# Calculated net spin moments per atom of crystals that contain platinum

This table holds calculated net spin moments per atom for 7 crystals that contain platinum. The method was PBE+U, and the program was VASP. Mean atomic mass is a property of the formula, not an output of the calculations.

```
crystal,structure,net moment per atom (μB),mean atomic mass (u)
LiVPtO4,Imma,0.000,45
Fe2Pd3PtO8,P-1,0.686,54
V2Pt2O7,Fd-3m,0.364,55
CaGdPtSi3,Fmmm,0.000,79
Gd2Hg2Pt4As3,I4_1/amd,1.295,156
Gd3Ga2Pt6,Im-3m,2.016,162
Gd4PtPb,F-43m,5.036,172
```

Group 1: the 3 crystals that contain oxygen, mean net spin moment per atom 0.350 μB. Group 2: all others, mean net spin moment per atom 2.087 μB. A higher mean atomic mass usually goes with a larger net spin moment per atom in this table. Compare CaGdPtSi3 and Fe2Pd3PtO8. CaGdPtSi3 has the higher mean atomic mass, 79 u against 54 u. Its net spin moment per atom, 0.000 μB, is still smaller than the 0.686 μB of Fe2Pd3PtO8.